Calculated change in volume per atom and substitution energy for point defects in crystals that contain barium

Here are 10 point defects in crystals that contain barium with their change in volume per atom and substitution energy. Every value comes from a PET-OMAD-S calculation in UPET 0.3.1.

```
crystal	crystal structure	defect	change in volume (%)	substitution energy (eV)
Ba3N	P6_3/mcm	La-doped, cell of 24 atoms	-2.19	0.013
BaMg2P2	P-3m1	Cu-doped, cell of 30 atoms	-1.61	1.691
Ba5Ga5Sn	P-6m2	As-doped, cell of 44 atoms	-1.31	-0.650
Ba2Nb5O9	P4/mmm	W-doped, cell of 32 atoms	-0.66	1.853
BaZrO3	cubic perovskite	Ca-doped, cell of 35 atoms	-0.60	0.654
Ba2ZrTiO6	Fm-3m	Hf-doped, cell of 40 atoms	-0.26	-0.317
BaMg2Bi2	P-3m1	Te-doped, cell of 30 atoms	-0.11	-1.002
BaGa2	P4/nmm	Zn-doped, cell of 24 atoms	-0.11	0.511
BaAl2P2	P6_3/mmc	As-doped, cell of 30 atoms	0.71	0.130
Ba3Al3SiGe2	R32	Zn-doped, cell of 36 atoms	0.76	0.432
```

Knowing the change in volume per atom here tells you little about the substitution energy. The largest change in volume per atom belongs to Zn-doped Ba3Al3SiGe2, at 0.76 %, and the smallest change in volume per atom to La-doped Ba3N, at −2.19 %. The defects are neutral, and their energies refer to atoms exchanged with the pure elements.